**Computed values of minimum direct gap and effective electron mass for crystals that contain aluminium**

Calculations with mBJ, run in VASP, provide the minimum direct gap and effective electron mass of the 10 crystals that contain aluminium listed below. The underlying structures are those obtained from an earlier relaxation with PBE. The mean atomic mass is not a result of the calculations but follows directly from the chemical formula.

| crystal | structure | mean atomic mass (u) | minimum direct gap (eV) | electron mass (mₑ) |
|---|---|---|---|---|
| Al2O3 | C2/m | 20 | 6.6 | 0.42 |
| Y3AlO6 | R3 | 39 | 6.2 | 1.96 |
| Al3InO6 | R3 | 29 | 5.4 | 0.41 |
| Al2SiGeO7 | Cm | 24 | 5.3 | 0.54 |
| AlN | wurtzite | 20 | 5.2 | 0.33 |
| ScAlGaInO6 | Cm | 35 | 4.8 | 0.45 |
| LaMgAlO4 | I4mm | 36 | 4.0 | 0.56 |
| YAlGaN3 | Cm | 38 | 3.6 | 0.80 |
| YSc2Al2N5 | C2/m | 30 | 2.4 | 0.44 |
| Sc2AlInN4 | P2/m | 36 | 2.4 | 0.66 |

A higher mean atomic mass is usually accompanied by a larger effective electron mass in this table. An exception is YSc2Al2N5 compared with Al2SiGeO7. Its mean atomic mass is higher: 30 u versus 24 u. Its effective electron mass is smaller: 0.44 mₑ versus 0.54 mₑ. Among the crystals in the table, Y3AlO6 has the largest effective electron mass, at 1.96 mₑ, while AlN has the smallest, at 0.33 mₑ. The 3 crystals that contain yttrium have a mean effective electron mass of 1.07 mₑ, compared with 0.48 mₑ for the others.